For 7 crystals of space group P4/mmm that contain tungsten, the elastic constant C13 and Drude plasma energy were calculated with r2SCAN using the unnamed plane-wave code, and the results are given in the following table.

| crystal | C13 (GPa) | Drude plasma energy (eV) |
|---|---|---|
| VWSi4 | 95.02 | 3.626 |
| NbWSi4 | 102.66 | 3.822 |
| Ta2CuW | 156.56 | 4.779 |
| Ta2RuW | 164.22 | 4.129 |
| NbW3 | 177.93 | 7.000 |
| CuIr2W | 224.03 | 7.363 |
| PtWMo2 | 247.99 | 7.544 |

The Drude plasma energy ranged from 3.626 eV for VWSi4 to 7.544 eV for PtWMo2. The table showed a tendency for the Drude plasma energy to be higher in crystals where the elastic constant C13 was higher. One exception was Ta2RuW, whose elastic constant C13 of 164.22 GPa was higher than the 156.56 GPa of Ta2CuW, while its Drude plasma energy, 4.129 eV, was lower than that of Ta2CuW, 4.779 eV.